Here we present shear modulus and electron mean free path at 300 K for 11 crystals that contain carbon, all calculated with PBEsol in the unnamed code.

| crystal | structure | shear modulus (GPa) | electron mean free path at 300 K (nm) |
|---|---|---|---|
| VMo2SiC4 | P3m1 | 60 | 3 |
| Nb4CN2 | I-4m2 | 158 | 3 |
| HfV2C3 | P-3m1 | 209 | 4 |
| HfTa3C4 | P4/mmm | 220 | 5 |
| ZrAl2W3C2 | P3m1 | 121 | 7 |
| TiTaCN | P3m1 | 163 | 8 |
| TaNb2CN2 | P-6m2 | 206 | 8 |
| ZrHfCN | P4/mmm | 194 | 10 |
| Zr6C5 | C2/m | 148 | 12 |
| Ti3AlC2 | P6_3/mmc | 135 | 12 |
| HfTi2C3 | P-3m1 | 184 | 20 |

The 3 crystals that contain titanium have a mean electron mean free path at 300 K of 13 nm, compared with 6 nm for the rest. Here the shear modulus and the electron mean free path at 300 K appear largely unrelated. Calculations of this kind do not show whether all of these crystals can be made, and some of them exist only on paper.